# Crystals that contain silicon: shear modulus and elastic constant C33 from calculation

Using SevenNet-0 as implemented in SevenNet, we computed the shear modulus and elastic constant C33 of 18 crystals that contain silicon, and the table shows them side by side. The mean atomic mass is not a calculated result. It follows directly from the chemical formula.

<table>
<tr><th>crystal</th><th>shear modulus (GPa)</th><th>mean atomic mass (u)</th><th>C33 (GPa)</th></tr>
<tr><td>SiO2 (rutile)</td><td>207.62</td><td>20</td><td>707</td></tr>
<tr><td>LaNbSi2O8 (I-4m2)</td><td>53.69</td><td>35</td><td>363</td></tr>
<tr><td>ZrSi3C4 (P3m1)</td><td>63.34</td><td>28</td><td>355</td></tr>
<tr><td>Mg2SiGeO6 (R3)</td><td>93.73</td><td>25</td><td>294</td></tr>
<tr><td>NbMoSiC (P-6m2)</td><td>56.14</td><td>57</td><td>270</td></tr>
<tr><td>HfTaSiC (R3m)</td><td>69.34</td><td>100</td><td>254</td></tr>
<tr><td>ZrVIrSi2 (I-4m2)</td><td>29.12</td><td>78</td><td>241</td></tr>
<tr><td>NiIrRuSi6 (I4mm)</td><td>12.18</td><td>58</td><td>219</td></tr>
<tr><td>LuMnCoSi2 (I-4m2)</td><td>53.34</td><td>69</td><td>202</td></tr>
<tr><td>Zr3Co3SiGe2 (P-6)</td><td>49.83</td><td>69</td><td>202</td></tr>
<tr><td>Ti2SiGeO8 (I-4)</td><td>48.95</td><td>27</td><td>199</td></tr>
<tr><td>Mg2SiSnN4 (I-4)</td><td>72.70</td><td>31</td><td>188</td></tr>
<tr><td>AlCu4Si (P-6m2)</td><td>11.20</td><td>52</td><td>186</td></tr>
<tr><td>TiMoSi (P-62m)</td><td>47.63</td><td>57</td><td>181</td></tr>
<tr><td>NiRuSi4 (R-3m)</td><td>3.42</td><td>45</td><td>168</td></tr>
<tr><td>Zn4SiGeO8 (I-4)</td><td>39.16</td><td>35</td><td>163</td></tr>
<tr><td>Si7C (P-4m2)</td><td>41.52</td><td>26</td><td>160</td></tr>
<tr><td>LaIn2SiGe (I4mm)</td><td>6.50</td><td>94</td><td>72</td></tr>
</table>

Across the table, shear moduli run from 3.42 GPa for NiRuSi4 to 207.62 GPa for SiO2. As a rule, though not without exceptions, the shear modulus is higher where the elastic constant C33 is higher. ZrVIrSi2 and Mg2SiSnN4 do not fit the pattern. The elastic constant C33 of ZrVIrSi2, 241 GPa, is higher than that of Mg2SiSnN4, 188 GPa, but its shear modulus is lower: 29.12 GPa versus 72.70 GPa.